Crystals of space group Cm, calculated minimum direct gap, volume per atom and density

Calculations with PBE in CP2K 2026.2 gave the minimum direct gap, volume per atom and density of 13 crystals of space group Cm, which are listed here.

```
crystal      minimum direct gap (eV)  volume per atom (Å³)  density (g/cm³)
Y2GaN3                         1.786                15.907            5.038
AlGaSe3                        0.849                23.240            4.767
ScAl2N3                        3.635                11.876            3.284
Sc2GaN3                        1.839                13.044            4.279
Al2Ga3InP6                     1.372                21.834            3.573
LuScAlGaO6                     3.229                11.542            5.936
Sc2GeSnO7                      3.500                13.793            4.304
InGe2SbTe5                     0.332                32.922            5.715
Al2GaInN4                      1.602                12.300            4.970
Ge2SnTe3                       0.259                30.991            5.776
YAl2N3                         2.562                13.045            3.922
AlIn3O6                        0.843                12.896            6.019
Al3In2Sb2P3                    0.781                26.660            4.030
```

- As a rule, though with exceptions, the crystals with a larger minimum direct gap have a smaller volume per atom.
- Y2GaN3 and AlIn3O6 run against this tendency: Y2GaN3 has the larger minimum direct gap (1.786 eV against 0.843 eV), yet its volume per atom is larger (15.907 Å³ against 12.896 Å³).
- Likewise, Sc2GeSnO7 has a larger minimum direct gap than Al2GaInN4 (3.500 eV and 1.602 eV, respectively), while the volume per atom of Sc2GeSnO7 (13.793 Å³) is larger than that of Al2GaInN4 (12.300 Å³).
- Averaged over the 4 crystals that contain scandium, the minimum direct gap is 3.051 eV, against 1.154 eV for the rest.

PBE tends to overestimate volumes slightly. The densities are accordingly expected to be slightly too low.